**Elastic constant C12 and elastic constant C13: crystals of space group P4/mmm**

This table holds calculated elastic constant C12 and elastic constant C13 for 12 crystals of space group P4/mmm. The method is PET-MAD-S 1.6, and the program is UPET. The column with the mean atomic mass needs no calculation. The formula fixes it.

```
crystal     C12 (GPa)  mean atomic mass (u)  C13 (GPa)
Y2Sc5AlN8        79.5                 33.85       91.0
YAlN2            66.7                 35.98       87.5
TiNbC2          172.8                 41.20       84.1
TiNbCN          193.1                 41.70      100.1
Cs2GeSnCl6       12.2                 66.99       11.7
BaSrLi2Br6       21.1                 71.83       19.0
Al5RuW2         149.6                 75.46      102.5
NaSnIBr2          7.4                 85.68        5.4
HfTeF2           11.9                 86.02       -3.4
Zr2TiIn          44.5                 86.28       71.1
Cs2LiInI6         6.5                114.90        5.0
Lu6ZnGeC2        49.3                121.19       47.6
```

- The elastic constant C13 ranges from -3.4 GPa for HfTeF2 up to 102.5 GPa for Al5RuW2.
- Crystals with a higher elastic constant C13 mostly have a higher elastic constant C12 too.
- TiNbC2 and Y2Sc5AlN8 are one counterexample. The elastic constant C13 of Y2Sc5AlN8 (91.0 GPa) is higher than that of TiNbC2 (84.1 GPa), but the elastic constant C12 of Y2Sc5AlN8 (79.5 GPa) is lower than that of TiNbC2 (172.8 GPa).
- Mean elastic constant C13: 93.7 GPa for the 3 crystals that contain aluminium, 37.8 GPa for all others.